## Table of computed maximum gap near the Fermi level and distance to the site's neighbours for niobium-doped crystals

This table gives calculated values of the maximum gap near the Fermi level and distance to the site's neighbours for 12 niobium-doped crystals. The calculations used r2SCAN+D3(BJ) and were carried out in the unnamed code.

| crystal | crystal structure | defect | max. gap near the Fermi level (eV) | mean distance to neighbours (Å) |
|---|---|---|---|---|
| Ba2ZrTiO6 | Fm-3m | Nb-doped, cell of 40 atoms | 2.9 | 1.9960 |
| K3TaO8 | I-42m | Nb-doped, cell of 48 atoms | 3.5 | 2.0282 |
| LiTaO3 | R3c | Nb-doped, cell of 40 atoms | 2.8 | 2.1815 |
| MoSeS | P-6m2 | Nb-doped, cell of 24 atoms | 0.7 | 2.4506 |
| SiS2 | CdI2 type | Nb-doped, cell of 27 atoms | 0.9 | 2.4515 |
| WMoSe2S2 | P3m1 | Nb-doped, cell of 48 atoms | 0.3 | 2.4958 |
| W2Se3S | P3m1 | Nb-doped, cell of 24 atoms | 0.8 | 2.5074 |
| HfS3 | P2_1/m | Nb-doped, cell of 48 atoms | 1.1 | 2.5695 |
| InSe | P6_3/mmc | Nb-doped, cell of 32 atoms | 0.6 | 2.6105 |
| WMoTe2Se2 | P3m1 | Nb-doped, cell of 24 atoms | 0.3 | 2.6616 |
| WTeSe | P-6m2 | Nb-doped, cell of 24 atoms | 0.3 | 2.7605 |
| ZnTe | wurtzite | Nb-doped, cell of 36 atoms | 0.8 | 2.7616 |

Taken as a group, the 3 crystals that contain oxygen reach a mean maximum gap near the Fermi level of 3.1 eV. The mean for the rest of the table is 0.6 eV. The distance to the site's neighbours and the maximum gap near the Fermi level vary largely in opposite directions: a larger distance to the site's neighbours usually coincides with a smaller maximum gap near the Fermi level. A counterexample is provided by Nb-doped ZnTe and Nb-doped WMoSe2S2. With a distance to the site's neighbours of 2.7616 Å, Nb-doped ZnTe exceeds the 2.4958 Å of Nb-doped WMoSe2S2 in this respect, yet its maximum gap near the Fermi level is larger: 0.8 eV, as opposed to 0.3 eV for Nb-doped WMoSe2S2. A further exception is found for Nb-doped HfS3 and Nb-doped MoSeS: Nb-doped HfS3 has the larger distance to the site's neighbours of the two (2.5695 Å against 2.4506 Å), yet its maximum gap near the Fermi level of 1.1 eV is larger than that of Nb-doped MoSeS (0.7 eV).